The following table holds calculated density, formation energy and lattice parameter a for 15 crystals with the cubic perovskite structure. The calculations used SevenNet-l3i5 and were run in SevenNet. Mean atomic masses are given by the formula of each crystal and are not calculated results.

| crystal | density (g/cm³) | formation energy (eV/atom) | mean atomic mass (u) | a (Å) |
|---|---|---|---|---|
| CaFeH3 | 3.76 | -0.30 | 20 | 3.52 |
| KMgF3 | 3.00 | -3.33 | 24 | 4.05 |
| AlGaO3 | 4.88 | -1.55 | 29 | 3.66 |
| CaPdH3 | 4.80 | -0.51 | 30 | 3.73 |
| TiSnO3 | 5.78 | -2.18 | 43 | 3.95 |
| GaInO3 | 6.75 | -1.10 | 47 | 3.85 |
| SrSnO3 | 6.08 | -2.17 | 51 | 4.11 |
| BaGeO3 | 6.75 | -2.07 | 52 | 3.99 |
| CsTiCl3 | 3.63 | -1.62 | 57 | 5.08 |
| CsSnF3 | 4.67 | -2.52 | 62 | 4.79 |
| KHgCl3 | 3.77 | -1.14 | 69 | 5.34 |
| PbZrO3 | 7.71 | -2.38 | 69 | 4.21 |
| TlSnF3 | 6.01 | -2.05 | 76 | 4.72 |
| BaBiO3 | 7.55 | -1.81 | 79 | 4.43 |
| HfPbO3 | 10.03 | -2.55 | 87 | 4.16 |

As a tendency, the mean atomic mass is higher in those crystals whose lattice parameter a is larger. CsTiCl3 and HfPbO3 depart from this pattern. The lattice parameter a is larger for CsTiCl3 (5.08 Å) than for HfPbO3 (4.16 Å), yet the mean atomic mass of CsTiCl3, at 57 u, is lower than the 87 u found for HfPbO3. Likewise, KMgF3 has the larger lattice parameter a when compared with GaInO3 (4.05 Å against 3.85 Å), but the mean atomic mass of KMgF3, 24 u, is lower than that of GaInO3, 47 u. Of the crystals in the table, KHgCl3 has the largest lattice parameter a, 5.34 Å, and CaFeH3 the smallest lattice parameter a, 3.52 Å. Although the lattice parameter a of KMgF3 (4.05 Å) is close to that of BaGeO3 (3.99 Å), their mean atomic masses differ clearly, at 24 u and 52 u.